Below are the volume per atom, elastic constant C13 and elastic constant C44 of 9 crystals that contain hydrogen. Each value comes from a rev-vdW-DF2 calculation carried out in VASP.

```
crystal  structure  volume per atom (Å³)  C13 (GPa)  C44 (GPa)
HC           P-3m1                   6.4       3.47          5
FeH2O2       P-3m1                   8.0      34.11         31
MnH2O2       P-3m1                   8.8      21.43         24
Zn3H4O5      P-3m1                   8.6      21.89         22
MgH2O2       P-3m1                   8.0      13.86         29
HS        P4_12_12                  15.6       8.01          9
HO        P4_12_12                   7.5       9.57         13
HSe       P4_12_12                  17.9       9.29         12
Mg3H4O5      P-3m1                   8.3       9.76         22
```

The largest volume per atom belongs to HSe (17.9 Å³) and the smallest to HC (6.4 Å³). The elastic constant C44 does not follow the volume per atom in any clear way here. The 6 crystals that contain oxygen have a mean volume per atom of 8.2 Å³, against 13.3 Å³ for the others.